## The bulk modulus, longitudinal speed of sound and shear modulus of crystals that contain mercury

This table contains the bulk modulus, longitudinal speed of sound and shear modulus of 14 crystals that contain mercury. All values were obtained from calculations with PBEsol in VASP.

\begin{tabular}{lrrrr}
\hline
crystal & structure & bulk modulus (GPa) & longitudinal speed of sound (km/s) & shear modulus (GPa) \\
\hline
HgNO3 & R3m & 29 & 2.40 & 5.6 \\
KHgCl3 & cubic perovskite & 34 & 3.43 & 9.6 \\
Mg2Cd2HgTe5 & R3m & 39 & 3.23 & 12.9 \\
Cd5HgTe4Se2 & P3m1 & 44 & 3.18 & 13.6 \\
Hg4Te3Se & P-4m2 & 44 & 2.80 & 13.6 \\
Cd5HgTe6 & P3m1 & 42 & 3.11 & 13.7 \\
Mg2ZnHgTe3S & Pmm2 & 43 & 3.51 & 15.3 \\
Zn2Cd3Hg3Se8 & Cmm2 & 56 & 3.46 & 17.0 \\
MgHgPb2As4 & I-4 & 48 & 3.27 & 17.4 \\
ZnCdHgSe3 & Imm2 & 56 & 3.51 & 17.7 \\
ZnHg2S3 & P3m1 & 64 & 3.66 & 19.1 \\
LiHgAs & half-Heusler & 53 & 3.37 & 25.4 \\
Zn3HgSeS3 & P3m1 & 68 & 4.32 & 26.0 \\
Be5HgTe6 & Cm & 57 & 4.15 & 33.4 \\
\hline
\end{tabular}

As a general tendency, rather than a rule, the crystals with a higher bulk modulus are also those with a higher shear modulus. Cd5HgTe4Se2 departs from this tendency: its bulk modulus is higher than that of Cd5HgTe6 (44 GPa against 42 GPa), yet its shear modulus is lower (13.6 GPa against 13.7 GPa). A similar bulk modulus, 56 GPa for Zn2Cd3Hg3Se8 and 57 GPa for Be5HgTe6, does not imply a similar shear modulus: the values are 17.0 GPa and 33.4 GPa. Separating the 5 crystals that contain zinc from the remainder gives mean values of the bulk modulus of 57 GPa and 43 GPa, respectively. The highest bulk modulus in the table belongs to Zn3HgSeS3, at 68 GPa, while the lowest is that of HgNO3, at 29 GPa.